### Calculated minimum direct gaps of crystals that contain cadmium

The following minimum direct gaps of 14 crystals that contain cadmium come from calculations I ran in Elk 10.4.9 with LDA. Structural relaxation was done separately, with PBEsol, before these runs. The mean atomic mass is not a calculated result but follows directly from the formula.

```
crystal                     minimum direct gap (eV)  mean atomic mass (u)
Cd3HgSeS3 (P3m1)                                0.2                    89
CsCdCl3 (cubic perovskite)                      2.1                    70
ZnCdHgS3 (P3m1)                                 0.3                    79
ZnCdSeS (P3m1)                                  1.0                    72
CdTe (zinc blende)                              0.5                   120
MgCd2Se3 (P3m1)                                 0.8                    81
BeCd2Te2Se (P3m1)                               0.4                    95
CdPb2S3 (P-3m1)                                 0.6                   104
CdZnS2 (P-4m2)                                  1.2                    60
Cd2SeS (P-4m2)                                  0.5                    84
MgCdTe2 (P3m1)                                  1.2                    98
CaCd2P2 (P-3m1)                                 0.8                    65
Mg3Cd3P4 (P-42m)                                0.3                    53
MgCd2Te3 (P3m1)                                 0.9                   105
```

There is no evident tendency linking mean atomic mass and minimum direct gap among these entries. Of all entries, CsCdCl3 shows the largest minimum direct gap (2.1 eV) and Cd3HgSeS3 the smallest (0.2 eV).